Point defects in crystals that contain bismuth: gap between filled and empty levels and distance to the site's neighbours

I calculated the gap between filled and empty levels and distance to the site's neighbours of 10 point defects in crystals that contain bismuth with r2SCAN. The program used was VASP. The results are collected in the table.

<table>
<tr><th>crystal</th><th>crystal structure</th><th>defect</th><th>gap between filled and empty levels (eV)</th><th>mean distance to neighbours (Å)</th></tr>
<tr><td>ScBiO3</td><td>R3c</td><td>La-doped, cell of 30 atoms</td><td>3.1</td><td>2.3859</td></tr>
<tr><td>Ga2BiSe4</td><td>P4/nnc</td><td>Al-doped, cell of 28 atoms</td><td>2.4</td><td>2.4106</td></tr>
<tr><td>Bi2SeO2</td><td>I4/mmm</td><td>Ta-doped, cell of 25 atoms</td><td>1.3</td><td>1.9436</td></tr>
<tr><td>GeBi2O5</td><td>Cmc2_1</td><td>Sb-doped, cell of 32 atoms</td><td>0.7</td><td>1.9830</td></tr>
<tr><td>AlBiO3</td><td>R3c</td><td>Pb-doped, cell of 40 atoms</td><td>0.6</td><td>2.2565</td></tr>
<tr><td>Sc2BiSbTe6</td><td>–</td><td>Br-doped, sheet, cell of 20 atoms</td><td>0.0</td><td>2.8500</td></tr>
<tr><td>Ca2Mg4Bi3As</td><td>P3m1</td><td>25% In</td><td>0.0</td><td>3.2545</td></tr>
<tr><td>InBi2SbTe6</td><td>–</td><td>Zr-doped, sheet, cell of 20 atoms</td><td>0.0</td><td>2.9387</td></tr>
<tr><td>InAg2BiS4</td><td>Pmn2_1</td><td>12.5% Cl</td><td>0.0</td><td>2.8585</td></tr>
<tr><td>YPtBi</td><td>half-Heusler</td><td>Ag-doped, cell of 24 atoms</td><td>0.0</td><td>2.9529</td></tr>
</table>

A mean gap between filled and empty levels of 1.4 eV is found for the 4 crystals that contain oxygen. The remaining crystals give a mean of 0.4 eV. The columns for gap between filled and empty levels and distance to the site's neighbours show a trend. The distance to the site's neighbours mostly decreases as the gap between filled and empty levels increases. One exception can be seen when La-doped ScBiO3 is compared with Ta-doped Bi2SeO2. La-doped ScBiO3 has the larger gap between filled and empty levels, 3.1 eV against 1.3 eV. But its distance to the site's neighbours is larger, 2.3859 Å against 1.9436 Å. Al-doped Ga2BiSe4 and Sb-doped GeBi2O5 also do not follow the tendency. Of the two, Al-doped Ga2BiSe4 has the larger gap between filled and empty levels, 2.4 eV compared with 0.7 eV. Its distance to the site's neighbours, however, is larger. It is 2.4106 Å for Al-doped Ga2BiSe4 and 1.9830 Å for Sb-doped GeBi2O5.